Change in volume per atom and substitution energy computed for a set of silicon-doped crystals

This table holds the change in volume per atom and substitution energy for 17 silicon-doped crystals. None of it is measured: the numbers were computed with PBEsol, using the unnamed plane-wave code.

```
crystal	crystal structure	defect	change in volume (%)	substitution energy (eV)
Li3P	P6_3/mmc	Si-doped, +2% biaxial strain in the (0001) plane, cell of 72 atoms	0.4	2.590
AlRu	CsCl type	Si-doped, cell of 32 atoms	-0.5	-0.628
GaP	wurtzite	Si-doped, −0.75% biaxial strain in the (0001) plane, cell of 36 atoms	-0.3	1.253
NbP	I4_1md	Si-doped, cell of 36 atoms	0.3	1.568
B2PN	P3m1	Si-doped, cell of 36 atoms	-0.1	1.503
NbAl3	I4/mmm	Si-doped, cell of 36 atoms	-0.6	0.142
ZrHfGe2O8	I-4	Si-doped, cell of 24 atoms	-1.4	-3.035
Mg6GaSb	Pmm2	Si-doped, cell of 32 atoms	-1.9	0.642
GaInAs2	R3m	Si-doped, cell of 28 atoms	0.4	1.217
NiPdGe	P4/nmm	Si-doped, cell of 24 atoms	-0.8	-0.653
Rh	fcc	Si-doped, cell of 27 atoms	-0.4	-1.509
Pd	fcc	Si-doped, cell of 27 atoms	-0.7	-2.149
AlFeCo2	Heusler	Si-doped, cell of 32 atoms	-0.5	-0.419
Sn	diamond	Si-doped, cell of 32 atoms	-1.6	0.426
MgAlInSe4	I-4	Si-doped, cell of 56 atoms	0.8	2.268
YN	rock salt	Si-doped, cell of 54 atoms	2.0	5.817
Cu2ZnSnSe4	I-42m	Si-doped, cell of 32 atoms	-0.5	2.054
```

Crystals with a larger change in volume per atom tend to have a higher substitution energy as well, though this is a tendency and not a strict rule. An exception to watch for is Si-doped Rh. Its change in volume per atom of -0.4 % is above the -1.9 % of Si-doped Mg6GaSb, and still its substitution energy (-1.509 eV) is lower than that of Si-doped Mg6GaSb (0.642 eV). The substitution energy ranges from -3.035 eV for Si-doped ZrHfGe2O8 up to 5.817 eV for Si-doped YN.

We treat the defects as neutral, and the defect energies are given for exchange of atoms with the pure elements.